## Crystals that contain nickel: volume per atom, longitudinal speed of sound, transverse speed of sound and maximum zone-centre phonon frequency without LO shift

The table below lists the volume per atom, longitudinal speed of sound, transverse speed of sound and maximum zone-centre phonon frequency without LO shift of 14 crystals that contain nickel. I calculate all values with PET-OMat-S in UPET 0.3.1.

```json
[
  {"crystal": "Mn4Al5Ni (P4/mmm)", "volume per atom (Å³)": 13.0, "longitudinal speed of sound (km/s)": 6.965, "transverse speed of sound (km/s)": 4.0, "max. phonon at Γ, no LO shift (cm⁻¹)": 334},
  {"crystal": "CoNi4Si10 (I4/m)", "volume per atom (Å³)": 13.1, "longitudinal speed of sound (km/s)": 6.502, "transverse speed of sound (km/s)": 3.1, "max. phonon at Γ, no LO shift (cm⁻¹)": 379},
  {"crystal": "LiNi3C (Pm-3m)", "volume per atom (Å³)": 10.5, "longitudinal speed of sound (km/s)": 6.426, "transverse speed of sound (km/s)": 3.2, "max. phonon at Γ, no LO shift (cm⁻¹)": 616},
  {"crystal": "Ni7IrSi8 (Cm)", "volume per atom (Å³)": 12.5, "longitudinal speed of sound (km/s)": 6.179, "transverse speed of sound (km/s)": 3.2, "max. phonon at Γ, no LO shift (cm⁻¹)": 430},
  {"crystal": "Ni3Ru (R-3m)", "volume per atom (Å³)": 11.7, "longitudinal speed of sound (km/s)": 5.996, "transverse speed of sound (km/s)": 3.2, "max. phonon at Γ, no LO shift (cm⁻¹)": 282},
  {"crystal": "NiCuRu (P3m1)", "volume per atom (Å³)": 12.3, "longitudinal speed of sound (km/s)": 5.659, "transverse speed of sound (km/s)": 3.0, "max. phonon at Γ, no LO shift (cm⁻¹)": 260},
  {"crystal": "Fe2Ni2Ru (I4mm)", "volume per atom (Å³)": 11.8, "longitudinal speed of sound (km/s)": 5.553, "transverse speed of sound (km/s)": 3.0, "max. phonon at Γ, no LO shift (cm⁻¹)": 270},
  {"crystal": "Zr4Ni7Ge6 (Im-3m)", "volume per atom (Å³)": 14.7, "longitudinal speed of sound (km/s)": 5.395, "transverse speed of sound (km/s)": 2.7, "max. phonon at Γ, no LO shift (cm⁻¹)": 261},
  {"crystal": "ScNbNi2 (Pm)", "volume per atom (Å³)": 15.4, "longitudinal speed of sound (km/s)": 5.216, "transverse speed of sound (km/s)": 2.3, "max. phonon at Γ, no LO shift (cm⁻¹)": 242},
  {"crystal": "NiPtIr2Si4 (Amm2)", "volume per atom (Å³)": 13.5, "longitudinal speed of sound (km/s)": 5.054, "transverse speed of sound (km/s)": 2.5, "max. phonon at Γ, no LO shift (cm⁻¹)": 415},
  {"crystal": "MnFe2Ni8Pt (P4mm)", "volume per atom (Å³)": 11.5, "longitudinal speed of sound (km/s)": 5.026, "transverse speed of sound (km/s)": 3.1, "max. phonon at Γ, no LO shift (cm⁻¹)": 276},
  {"crystal": "MnFe2Ni5Pt4 (Pmm2)", "volume per atom (Å³)": 12.8, "longitudinal speed of sound (km/s)": 4.748, "transverse speed of sound (km/s)": 2.7, "max. phonon at Γ, no LO shift (cm⁻¹)": 262},
  {"crystal": "CoNiPt2 (Pmmm)", "volume per atom (Å³)": 13.4, "longitudinal speed of sound (km/s)": 4.469, "transverse speed of sound (km/s)": 2.4, "max. phonon at Γ, no LO shift (cm⁻¹)": 225},
  {"crystal": "Ni3Au2Sn2 (Cm)", "volume per atom (Å³)": 16.9, "longitudinal speed of sound (km/s)": 3.646, "transverse speed of sound (km/s)": 1.5, "max. phonon at Γ, no LO shift (cm⁻¹)": 237}
]
```

CoNiPt2 has the lowest maximum zone-centre phonon frequency without LO shift, 225 cm⁻¹, and LiNi3C the highest, 616 cm⁻¹. The transverse speed of sound and the maximum zone-centre phonon frequency without LO shift mostly go together. A higher transverse speed of sound usually comes with a higher maximum zone-centre phonon frequency without LO shift. MnFe2Ni8Pt and NiPtIr2Si4 go against this: MnFe2Ni8Pt has the higher transverse speed of sound (3.1 km/s against 2.5 km/s), yet its maximum zone-centre phonon frequency without LO shift is lower, 276 cm⁻¹ against 415 cm⁻¹. The crystals that contain silicon (3 of them) have a mean maximum zone-centre phonon frequency without LO shift of 408 cm⁻¹, the others one of 297 cm⁻¹.